Here we have calculated the density and mean nearest-neighbour distance for 8 crystals of space group Pmc2_1, using MACE-MPA-0 as the method and MACE as the program, and collected the results in a table. One column needs no calculation at all: the mean atomic mass comes straight from the formula of each crystal.

| crystal | mean atomic mass (u) | density (g/cm³) | mean nearest-neighbour distance (Å) |
|---|---|---|---|
| ZrTaSi2 | 82.1 | 8.28 | 2.543 |
| Ti2NiPtSi2 | 67.6 | 7.93 | 2.437 |
| Zr2SiC | 55.6 | 6.29 | 2.339 |
| ZrNbSi2 | 60.1 | 6.04 | 2.546 |
| PbSnS2 | 97.5 | 6.04 | 2.671 |
| ZrVSi2 | 49.6 | 5.22 | 2.491 |
| ZrTiSi2 | 48.8 | 4.95 | 2.528 |
| LiHS | 13.3 | 1.38 | 1.732 |

- As a rule of thumb for this table, a larger mean nearest-neighbour distance mostly comes with a higher mean atomic mass, even if not every pair of crystals follows it.
- An exception can be found in ZrTiSi2 and Ti2NiPtSi2. With 2.528 Å, ZrTiSi2 has a larger mean nearest-neighbour distance than Ti2NiPtSi2 with 2.437 Å, yet its mean atomic mass (48.8 u) is lower than the mean atomic mass of Ti2NiPtSi2 (67.6 u).
- If we sort the table by mean nearest-neighbour distance, PbSnS2 comes out on top with 2.671 Å, and LiHS sits at the bottom with 1.732 Å.
- Going down a group of the periodic table does not give a steady trend in the mean nearest-neighbour distance here, as the series ZrVSi2 2.491 Å, ZrNbSi2 2.546 Å, ZrTaSi2 2.543 Å shows.